## Table of effective electron mass, effective hole mass and band gap for crystals that contain nitrogen

The table lists 16 crystals that contain nitrogen. For each, it gives the effective electron mass, effective hole mass and band gap. The values were calculated with PBEsol in CP2K 2026.2.

```json
[
  {"crystal": "Mg2SiSnN4", "structure": "I-4", "electron mass (mₑ)": 0.259, "hole mass (mₑ)": 1.06, "band gap (eV)": 2.24},
  {"crystal": "ScAlGa2N4", "structure": "P-4m2", "electron mass (mₑ)": 0.275, "hole mass (mₑ)": 0.87, "band gap (eV)": 2.14},
  {"crystal": "K2Li2HfTiN4", "structure": "I-42m", "electron mass (mₑ)": 0.740, "hole mass (mₑ)": 1.02, "band gap (eV)": 2.09},
  {"crystal": "TiSiN2O", "structure": "Cm", "electron mass (mₑ)": 1.757, "hole mass (mₑ)": 1.54, "band gap (eV)": 2.07},
  {"crystal": "Si5PbN8", "structure": "Pm", "electron mass (mₑ)": 0.569, "hole mass (mₑ)": 1.98, "band gap (eV)": 1.79},
  {"crystal": "Hf5SiN8", "structure": "I-4", "electron mass (mₑ)": 2.263, "hole mass (mₑ)": 1.42, "band gap (eV)": 1.77},
  {"crystal": "B4PN3", "structure": "P-43m", "electron mass (mₑ)": 0.348, "hole mass (mₑ)": 0.42, "band gap (eV)": 1.56},
  {"crystal": "Ga5InN6", "structure": "Cm", "electron mass (mₑ)": 0.130, "hole mass (mₑ)": 0.37, "band gap (eV)": 1.18},
  {"crystal": "HfCdN2", "structure": "P3m1", "electron mass (mₑ)": 0.216, "hole mass (mₑ)": 0.37, "band gap (eV)": 1.17},
  {"crystal": "RbTaN2", "structure": "R-3m", "electron mass (mₑ)": 0.430, "hole mass (mₑ)": 0.35, "band gap (eV)": 1.02},
  {"crystal": "Sc4InN5", "structure": "I4/m", "electron mass (mₑ)": 0.558, "hole mass (mₑ)": 0.44, "band gap (eV)": 0.92},
  {"crystal": "YTlGe2N4", "structure": "I-4", "electron mass (mₑ)": 0.530, "hole mass (mₑ)": 0.93, "band gap (eV)": 0.74},
  {"crystal": "Ga2InN3", "structure": "Imm2", "electron mass (mₑ)": 0.072, "hole mass (mₑ)": 0.18, "band gap (eV)": 0.56},
  {"crystal": "Zr2SN2", "structure": "P6_3/mmc", "electron mass (mₑ)": 0.414, "hole mass (mₑ)": 0.44, "band gap (eV)": 0.53},
  {"crystal": "AlGaIn2N4", "structure": "Cm", "electron mass (mₑ)": 0.085, "hole mass (mₑ)": 0.22, "band gap (eV)": 0.51},
  {"crystal": "LaAlInN3", "structure": "P3m1", "electron mass (mₑ)": 0.409, "hole mass (mₑ)": 0.66, "band gap (eV)": 0.45}
]
```

The effective hole mass was largest for Si5PbN8 (1.98 mₑ) and smallest for Ga2InN3 (0.18 mₑ). A larger effective hole mass generally went with a larger effective electron mass. This was a tendency, not a strict rule. An exception appeared with Mg2SiSnN4. Its effective hole mass of 1.06 mₑ exceeded the 0.44 mₑ of Sc4InN5. Its effective electron mass of 0.259 mₑ was nonetheless smaller than that of Sc4InN5, which was 0.558 mₑ. The 4 crystals that contain silicon had a mean effective hole mass of 1.50 mₑ. The others averaged 0.52 mₑ.